Listed below are 13 crystals that contain zirconium together with their effective electron mass and band gap. These quantities were computed at the vdW-DF-cx level, and SIESTA was used for all calculations. All calculations were performed on geometries previously relaxed with PBEsol.

```
crystal      structure  electron mass (mₑ)  band gap (eV)
ZrWO5           Pmn2_1                0.66           0.96
ZrO2            P2_1/c                1.40           3.51
Ba4Zr3SnO12     P4/mmm                0.58           2.67
BaSrZr2O6        I-42m                0.69           3.50
ZrGeO4            Cmmm                0.36           1.25
KLaZr2O6          Amm2                0.70           3.16
ZrSnPb2O6       P4/mmm                0.26           2.41
Li4ZrO4           Cmcm                0.70           4.48
ZrHfO4            Pmmn                0.91           4.15
ZrHfO4           P-4m2                0.82           4.20
ZrHf3O8          I-42m                0.82           4.39
Ca2ZrSnO6       P4/mmm                0.36           3.50
Ba2SrZr3O9        Pmm2                0.56           3.15
```

The largest band gap in the table is found for Li4ZrO4 (4.48 eV), and the smallest for ZrWO5 (0.96 eV). A larger band gap is generally accompanied by a larger effective electron mass, although the trend is not strict.

Contrary to this tendency, Li4ZrO4 has a larger band gap than ZrO2 (4.48 eV against 3.51 eV), while its effective electron mass is smaller (0.70 mₑ against 1.40 mₑ). Another deviation is observed for Ca2ZrSnO6, whose band gap is larger than that of ZrWO5 (3.50 eV versus 0.96 eV). Nevertheless, the effective electron mass obtained for Ca2ZrSnO6, 0.36 mₑ, is smaller than the 0.66 mₑ found for ZrWO5. For the 3 crystals that contain hafnium, the band gap averages 4.25 eV, against 2.86 eV for all other entries. Although ZrO2 and BaSrZr2O6 have nearly equal values of the band gap, 3.51 eV and 3.50 eV, the effective electron mass is 1.40 mₑ for ZrO2 and 0.69 mₑ for BaSrZr2O6.